Listed are 13 sheets that contain sulfur with their ionisation energy, band gap and electron affinity, all computed at the r2SCAN level in VASP 6.6.1. The crystal structures were relaxed beforehand with rev-vdW-DF2.

\begin{tabular}{lrrrr}
\hline
crystal & form & ionisation energy (eV) & band gap (eV) & electron affinity (eV) \\
\hline
CrSBr & 2 layers & 6.39 & 0.9 & 5.487 \\
Pb3SO6 & single layer & 6.23 & 3.2 & 3.075 \\
Sc2Ge2S5 & single layer & 6.18 & 1.2 & 4.972 \\
ZrSeS & 2 layers & 6.17 & 0.9 & 5.258 \\
CrPS4 & single layer & 6.11 & 1.3 & 4.821 \\
MnPtS4 & 2 layers & 5.97 & 0.4 & 5.531 \\
CdSnP2S6 & 3 layers & 5.75 & 1.9 & 3.894 \\
GeSnS3 & 2 layers & 5.71 & 1.8 & 3.933 \\
MoS2 & 2 layers & 5.69 & 1.4 & 4.264 \\
WS2 & 2 layers & 5.53 & 1.6 & 3.952 \\
GeS & single layer & 5.17 & 1.9 & 3.236 \\
Ge2SeS & 3 layers & 4.86 & 1.3 & 3.559 \\
Sn2SeS & single layer & 4.62 & 1.5 & 3.165 \\
\hline
\end{tabular}

The band gap mostly falls as the electron affinity rises, being smaller in crystals whose electron affinity is larger. Against this, CdSnP2S6 has a larger electron affinity than Sn2SeS (3.894 eV against 3.165 eV) but a larger band gap (1.9 eV against 1.5 eV).